**Density of states at the Fermi level and mean nearest-neighbour distance across crystals of two elements**

Here are 8 crystals of two elements with their density of states at the Fermi level and mean nearest-neighbour distance. The values come from revPBE calculations run in SIESTA.

```
crystal    structure  DOS at the Fermi level (states/eV per atom)  mean nearest-neighbour distance (Å)
HfV2     cubic Laves                                          2.7                               2.7614
InMo       CsCl type                                          1.1                               2.9021
RuSi2       fluorite                                          0.9                               2.4798
NiS        rock salt                                          0.7                               2.3762
HfCr2    cubic Laves                                          0.6                               2.6675
MoSi2         P6/mmm                                          0.5                               2.5416
CoSi2       fluorite                                          0.4                               2.3339
NiSi2       fluorite                                          0.3                               2.3712
```

The density of states at the Fermi level runs from 0.3 states/eV per atom for NiSi2 up to 2.7 states/eV per atom for HfV2. Crystals with a larger mean nearest-neighbour distance mostly have a higher density of states at the Fermi level as well, though not in every case. This does not hold for HfCr2 and RuSi2, though: the mean nearest-neighbour distance of HfCr2 is larger (2.6675 Å compared with 2.4798 Å), yet its density of states at the Fermi level is lower than that of RuSi2 (0.6 states/eV per atom compared with 0.9 states/eV per atom). MoSi2 and NiS are another exception: MoSi2 has the larger mean nearest-neighbour distance (2.5416 Å against 2.3762 Å), yet its density of states at the Fermi level is lower (0.5 states/eV per atom against 0.7 states/eV per atom). Splitting the table: 4 crystals contain silicon, and their mean density of states at the Fermi level is 0.5 states/eV per atom, against 1.3 states/eV per atom for the remaining ones.